Crystals that contain cobalt: net spin moment per atom and formation energy

For 10 crystals that contain cobalt, the following table gives the net spin moment per atom and formation energy as calculated with optB86b-vdW in VASP.

| crystal | structure | net moment per atom (μB) | formation energy (eV/atom) |
|---|---|---|---|
| TlCoF3 | P4/mmm | 0.000 | -1.825 |
| RbCoF3 | P4/mmm | 0.000 | -2.303 |
| Co2SiGe | P2_1/m | 0.050 | -0.372 |
| Ta2CoRu | P4/mmm | 0.257 | -0.197 |
| InCoAgPd | P3m1 | 0.332 | 0.172 |
| Co2NiSn | P4/mmm | 0.527 | 0.008 |
| CoPt | WC type | 1.089 | -0.015 |
| Fe3CoNi5Pd3 | Pmm2 | 1.205 | -0.034 |
| MnCo5Pt2 | I4/mmm | 1.472 | -0.049 |
| Cr2TlCo | Heusler | 1.783 | 0.746 |

On the whole, crystals with a higher formation energy also have a larger net spin moment per atom, though not every pair follows this. Not all crystals follow this pattern. The formation energy is higher for InCoAgPd (0.172 eV/atom) than for MnCo5Pt2 (-0.049 eV/atom), whereas the net spin moment per atom of InCoAgPd (0.332 μB) is smaller than that of MnCo5Pt2 (1.472 μB). Co2NiSn and Fe3CoNi5Pd3 also go against the trend: Co2NiSn has the higher formation energy (0.008 eV/atom against -0.034 eV/atom), yet its net spin moment per atom of 0.527 μB is smaller than the 1.205 μB of Fe3CoNi5Pd3.